This entry gives density of states near the Fermi level and mean nearest-neighbour distance for 12 films that contain lead. The values come from r2SCAN calculations in VASP.

```
crystal	crystal structure	film	DOS within 0.2 eV of the Fermi level (states/eV per atom)	mean nearest-neighbour distance (Å)
GePb3C2(11-20)	P3m1	3.9 Å	0.25	2.14
GePb2C(11-20)	R3m	6.1 Å	0.32	2.19
CaCdPb(10-10)	P-62m	13.3 Å	0.32	3.08
Mg2Pb(10-10)	CdI2 type	11.7 Å	0.36	3.04
Pd3Sn10Pb2(110)	–	8 Å, Pb at the surface	0.42	2.70
LiPb(110)	–	10 Å, Pb at the surface	0.43	2.98
Lu2Pd2Pb(100)	P4/mbm	11.5 Å	0.44	2.83
BaPb3(0001)	R-3m	22.6 Å	0.46	3.37
Y2Pd2Pb(100)	P4/mbm	11.6 Å	0.47	2.86
RhPb2(101)	I4/mcm	8.8 Å	0.54	2.78
RhPb(10-10)	P6/mmm	8.2 Å	0.78	2.73
Ti3Pb(0001)	P6_3/mmc	4.7 Å	1.91	2.78
```

Density of states near the Fermi level says little about mean nearest-neighbour distance in this set. No clear pattern shows. The highest density of states near the Fermi level is that of Ti3Pb(0001), at 1.91 states/eV per atom. The lowest density of states near the Fermi level is that of GePb3C2(11-20), at 0.25 states/eV per atom.